**Crystals that contain zirconium: maximum zone-centre phonon frequency without LO shift and minimum optical phonon frequency**

Each row is one of 10 crystals that contain zirconium. The columns hold maximum zone-centre phonon frequency without LO shift and minimum optical phonon frequency. The values come from MACE-MPA-0 calculations run in MACE 0.3.16.

```
crystal     structure  max. phonon at Γ, no LO shift (cm⁻¹)  min. optical phonon at Γ (cm⁻¹)
MgZrN2           R-3m                                581.68                              127
Zr3HfO8            P1                                673.61                              112
Zr2SiSnO8        Amm2                                822.96                               88
ZrTi3O8            P2                                780.64                               76
Zr4CN            Cmmm                                459.52                               45
Zr3HfSi4         Pmma                                360.02                              -31
Sr3Zr2SnO9     P4/mmm                                767.59                              -60
SrZr2PbO6        I4mm                                779.84                             -106
KLaZrBiO6       F-43m                                750.67                             -259
ZrNbSiO6         P3m1                                777.53                             -314
```

Sorting by minimum optical phonon frequency gives no clear order in maximum zone-centre phonon frequency without LO shift. The minimum optical phonon frequency ranges from -314 cm⁻¹ for ZrNbSiO6 to 127 cm⁻¹ for MgZrN2. In the phonon table, imaginary frequencies are listed with a minus sign. Any entry of this kind means the structure is not stable in this form. These calculations do not show whether each crystal can be made. Some of them exist only on paper.